# Calculated elastic constant C13, Young's modulus and maximum zone-centre phonon frequency without LO shift of crystals of four elements

Each of the 15 crystals of four elements below is given with its elastic constant C13, Young's modulus and maximum zone-centre phonon frequency without LO shift. These were calculated with SevenNet-l3i5 in SevenNet.

```
crystal,structure,C13 (GPa),Young's modulus (GPa),"max. phonon at Γ, no LO shift (cm⁻¹)"
Li4Mg2GaAu,R3m,26,30.1,330
KNa2AsO4,I-42m,33,48.9,755
MgCd2Hg3S6,P3m1,35,40.7,325
Ba2TaSnO6,P4/mmm,38,186.0,519
Li2TaNbSe6,R-3,42,63.4,295
GaTlCu2S4,I-4,59,58.0,305
CoCuAgIr,P3m1,91,166.3,285
Hf2V2SiGe,P4mm,94,114.0,342
Ti3Nb3Al2C4,P3m1,116,224.0,655
ZnCu2SiO4,P-3m1,118,97.2,743
ScZnAlO4,R3m,120,180.7,676
TiAlCuPt,P4mm,131,66.3,277
ScGaCuO4,R3m,133,121.5,620
CrFeCo6Si8,R3,136,199.2,436
HfTiCN,P3m1,136,319.7,787
```

The table can be split by whether the crystals contain titanium. The 3 that do have a mean elastic constant C13 of 128 GPa. The others have a mean of 77 GPa. The Young's modulus and the elastic constant C13 tend to go together. A higher Young's modulus usually comes with a higher elastic constant C13. Not every pair fits. For Ba2TaSnO6 the Young's modulus is 186.0 GPa, for TiAlCuPt it is 66.3 GPa, so Ba2TaSnO6 has the higher Young's modulus. Its elastic constant C13, 38 GPa, is still lower than that of TiAlCuPt, 131 GPa.